Minimum direct gap, electron affinity and ionisation energy, calculated with PBEsol in SIESTA 5.4.2, for 7 films with (11-20) faces that contain selenium. Values are below. Before these runs, all structures were relaxed with r2SCAN.

| crystal | crystal structure | film | minimum direct gap (eV) | electron affinity (eV) | ionisation energy (eV) |
|---|---|---|---|---|---|
| ZnSe(11-20) | wurtzite | 8.1 Å | 2.421 | 3.59 | 6.0 |
| Cd5SeS4(11-20) | R3m | 8.3 Å | 1.769 | 4.22 | 6.0 |
| MgZn4SeS4(11-20) | R3m | 5.8 Å | 2.785 | 3.07 | 5.8 |
| Cd4Te2SeS(11-20) | R3m | 4.4 Å | 2.228 | 3.46 | 5.7 |
| MgPbSeS(11-20) | P-6m2 | 3.9 Å | 1.992 | 3.38 | 5.4 |
| Sn3TeSeS(11-20) | P3m1 | 4.2 Å | 1.390 | 3.58 | 4.7 |
| Tl3AsSe3(11-20) | R3m | 14.7 Å | 1.059 | 3.43 | 4.5 |

Sorting by minimum direct gap roughly sorts by ionisation energy too. A larger minimum direct gap mostly goes with a higher ionisation energy. Cd4Te2SeS(11-20) is an exception with respect to Cd5SeS4(11-20). Its minimum direct gap is larger (2.228 eV against 1.769 eV), but its ionisation energy is lower (5.7 eV against 6.0 eV). MgZn4SeS4(11-20) has the largest minimum direct gap in the table, 2.785 eV. Tl3AsSe3(11-20) has the smallest, 1.059 eV.